# Computed mean nearest-neighbour distance, formation energy and density for crystals of two elements

For 9 crystals of two elements I have computed the mean nearest-neighbour distance, formation energy and density with PET-OMAD-S, using UPET 0.3.1. The results are collected in the table below. The column of mean atomic masses stands apart from the others: its values follow from the composition alone.

| crystal | structure | mean atomic mass (u) | mean nearest-neighbour distance (Å) | formation energy (eV/atom) | density (g/cm³) |
|---|---|---|---|---|---|
| Ag2Sb | R-3m | 112.50 | 2.87 | 0.15 | 9.339 |
| In3Cu2 | P-3m1 | 94.31 | 2.71 | 0.04 | 8.276 |
| Nb3W | Fm-3m | 115.64 | 2.81 | -0.01 | 11.290 |
| Ta3Sb | Pm-3n | 166.15 | 2.70 | -0.15 | 15.346 |
| TiRu3 | I4/mmm | 87.77 | 2.67 | -0.18 | 10.590 |
| MgH2 | Pbcn | 8.77 | 1.90 | -0.21 | 1.482 |
| ZnTe | wurtzite | 96.49 | 2.63 | -0.40 | 5.718 |
| BaSi2 | CdI2 type | 64.50 | 2.70 | -0.41 | 4.358 |
| NbSi2 | P6_222 | 49.69 | 2.57 | -0.66 | 5.730 |

The highest formation energy in the table belongs to Ag2Sb and the lowest to NbSi2. By and large, formation energy and mean nearest-neighbour distance move in the same direction in this table. I note an exception in MgH2 and BaSi2. Although MgH2 has a higher formation energy (-0.21 eV/atom) than BaSi2 (-0.41 eV/atom), its mean nearest-neighbour distance of 1.90 Å is smaller than the 2.70 Å found for BaSi2.